Computed maximum gap near the Fermi level and maximum atomic spin moment of point defects in crystals that contain magnesium

The table below lists the maximum gap near the Fermi level and maximum atomic spin moment of 7 point defects in crystals that contain magnesium, calculated with HLE17 in VASP. Structural relaxation was carried out separately, with r2SCAN, prior to these calculations.

```
crystal     crystal structure                                   defect  max. gap near the Fermi level (eV)  max. spin moment of an atom (μB)
MgTe                 wurtzite               Na-doped, cell of 36 atoms                                3.13                             0.129
Mg3BN3                 P4/mmm                C-doped, cell of 56 atoms                                0.51                             0.349
MgTiO3                    R3c               Sb-doped, cell of 40 atoms                                2.75                             0.207
MgSe                      R3m  far pair of P dopants, cell of 24 atoms                                2.86                             0.366
Mg6Se5S                  C2/m               Sb-doped, cell of 48 atoms                                1.09                             0.293
Mg2CdSe3                   Cc                P-doped, cell of 36 atoms                                1.59                             0.367
Mg2InAgTe4              I-42m               Pb-doped, cell of 40 atoms                                0.97                             0.123
```

The maximum gap near the Fermi level and the maximum atomic spin moment vary largely independently of each other in these data. At the upper end of the maximum gap near the Fermi level values is Na-doped MgTe with 3.13 eV. At the lower end is C-doped Mg3BN3 with 0.51 eV.